**Band gaps of crystals of space group R-3m**

For 11 crystals of space group R-3m, the table gives the band gaps as calculated with G0W0@PBEsol. The calculations were run in VASP. Before these calculations, the structures had been relaxed with r2SCAN. The mean atomic mass needs no calculation of this kind, since it follows from the formula of each crystal.

```
crystal  mean atomic mass (u)  band gap (eV)
NaCoO2                  28.48           1.71
LiCoO2                  24.47           1.75
BAs                     42.87           0.94
NaN3                    16.25           7.53
MgCN2                   16.08           6.19
TlBiS2                 119.37           0.82
InTlS2                  95.83           1.20
SnCN2                   39.68           0.92
CaCN2                   20.03           5.47
BP                      20.89           1.40
YTlS2                   89.35           2.22
```

The band gap ranges from 0.82 eV for TlBiS2 to 7.53 eV for NaN3. There is a general tendency for the band gap to fall as the mean atomic mass rises, though not in every case.

YTlS2 and BP go against this. The mean atomic mass of YTlS2 is higher (89.35 u against 20.89 u), but its band gap is larger than that of BP (2.22 eV against 1.40 eV). For the 4 crystals that contain nitrogen, the average band gap is 5.03 eV. For all the others it is 1.43 eV.